Calculated minimum direct gap, ionisation energy and electron affinity for films that contain zinc

Below you'll find minimum direct gap, ionisation energy and electron affinity for 13 films that contain zinc. These are calculated values. I used SIESTA with PBE+D3(BJ). The structures were relaxed first, with PBE. These calculations used them as they were.

```json
[
  {"crystal": "Mg3ZnO4(110)", "crystal structure": "P4/mmm", "film": "10.7 Å", "minimum direct gap (eV)": 2.960, "ionisation energy (eV)": 4.81, "electron affinity (eV)": 2.23},
  {"crystal": "Mg2ZnCdO4(11-20)", "crystal structure": "R3m", "film": "6.2 Å", "minimum direct gap (eV)": 1.235, "ionisation energy (eV)": 5.10, "electron affinity (eV)": 3.87},
  {"crystal": "ZnCd2Te3(100)", "crystal structure": "I-4m2", "film": "9.1 Å", "minimum direct gap (eV)": 1.623, "ionisation energy (eV)": 5.25, "electron affinity (eV)": 3.63},
  {"crystal": "ZnCdTe2(11-20)", "crystal structure": "P3m1", "film": "6.8 Å", "minimum direct gap (eV)": 2.147, "ionisation energy (eV)": 5.38, "electron affinity (eV)": 3.24},
  {"crystal": "MgZnO2(100)", "crystal structure": "Pmn2_1", "film": "9.9 Å", "minimum direct gap (eV)": 2.224, "ionisation energy (eV)": 5.64, "electron affinity (eV)": 3.45},
  {"crystal": "Mg2ZnTe2S(11-20)", "crystal structure": "P3m1", "film": "4.3 Å", "minimum direct gap (eV)": 2.743, "ionisation energy (eV)": 5.73, "electron affinity (eV)": 2.98},
  {"crystal": "ZnCd2Se3(100)", "crystal structure": "I-4m2", "film": "8.5 Å", "minimum direct gap (eV)": 1.608, "ionisation energy (eV)": 5.74, "electron affinity (eV)": 4.14},
  {"crystal": "MgZnSe2(10-10)", "crystal structure": "P6_3mc", "film": "10.8 Å", "minimum direct gap (eV)": 1.909, "ionisation energy (eV)": 5.81, "electron affinity (eV)": 3.90},
  {"crystal": "Zn3CdS4(11-20)", "crystal structure": "P3m1", "film": "9.8 Å", "minimum direct gap (eV)": 2.430, "ionisation energy (eV)": 5.98, "electron affinity (eV)": 3.55},
  {"crystal": "Zn4CdTeS4(11-20)", "crystal structure": "R3m", "film": "4.0 Å", "minimum direct gap (eV)": 2.907, "ionisation energy (eV)": 5.99, "electron affinity (eV)": 3.09},
  {"crystal": "ZnSiN2(010)", "crystal structure": "Pna2_1", "film": "15.8 Å", "minimum direct gap (eV)": 2.874, "ionisation energy (eV)": 6.03, "electron affinity (eV)": 3.36},
  {"crystal": "ZnS(11-20)", "crystal structure": "R3m", "film": "3.8 Å", "minimum direct gap (eV)": 3.539, "ionisation energy (eV)": 6.07, "electron affinity (eV)": 2.53},
  {"crystal": "Zn2SeS(11-20)", "crystal structure": "P3m1", "film": "7.9 Å", "minimum direct gap (eV)": 2.630, "ionisation energy (eV)": 6.11, "electron affinity (eV)": 3.48}
]
```

Crystals with a larger electron affinity mostly have a smaller minimum direct gap. It's a tendency, not a rule. It doesn't hold for every pair. Zn2SeS(11-20) has an electron affinity of 3.48 eV and ZnCdTe2(11-20) one of 3.24 eV. Still, the minimum direct gap of Zn2SeS(11-20) (2.630 eV) is larger than that of ZnCdTe2(11-20) (2.147 eV). Of these crystals, 5 contain sulfur. Their mean minimum direct gap is 2.850 eV, against 2.073 eV for the rest.